The table below gives outward shift of the neighbours, maximum shift of a host atom and defect formation energy for 10 point defects in crystals that contain oxygen, all calculated with MACE-MPA-0 using MACE.

```
crystal	crystal structure	defect	mean outward shift of neighbours (Å)	max. shift of a host atom (Å)	defect formation energy (eV)
MgZnH4O4	–	O vacancy (3-fold site), sheet, cell of 19 atoms	-1.058	1.08	4.273
BaSnO3	P4/mmm	O vacancy (site 2 of 2), −3% biaxial strain in the (001) plane, cell of 29 atoms	-0.266	0.68	4.330
Sr2ZrTiO6	I4/m	Ti-on-Sr antisite, cell of 30 atoms	-0.035	0.61	2.210
Hf4Si2GeSnO16	P-4m2	O vacancy (site 2 of 4), cell of 23 atoms	-0.452	0.52	3.667
YClO	P4/nmm	Cl vacancy, cell of 23 atoms	-0.063	0.30	2.971
SrAu2O4	I4_1/a	Au vacancy, cell of 27 atoms	0.189	0.25	3.461
MgSiO3	Pnma	O vacancy (3-fold site), cell of 39 atoms	0.084	0.20	6.631
ZrTiGe2O8	Immm	Ti-on-Zr antisite, cell of 48 atoms	-0.106	0.12	0.537
Mg5ZnO6	Cm	O vacancy (site 2 of 6), cell of 35 atoms	-0.001	0.07	6.839
Mg3ZnO4	R-3m	Mg-on-Zn antisite, cell of 32 atoms	-0.028	0.03	-2.846
```

The highest defect formation energy in the table belongs to the O vacancy in Mg5ZnO6 (6.839 eV), the lowest to the Mg-on-Zn antisite in Mg3ZnO4 (−2.846 eV). I looked for a link between defect formation energy and maximum shift of a host atom here and did not find a clear one. Defect energies are for neutral defects, with atoms exchanged with the pure elements.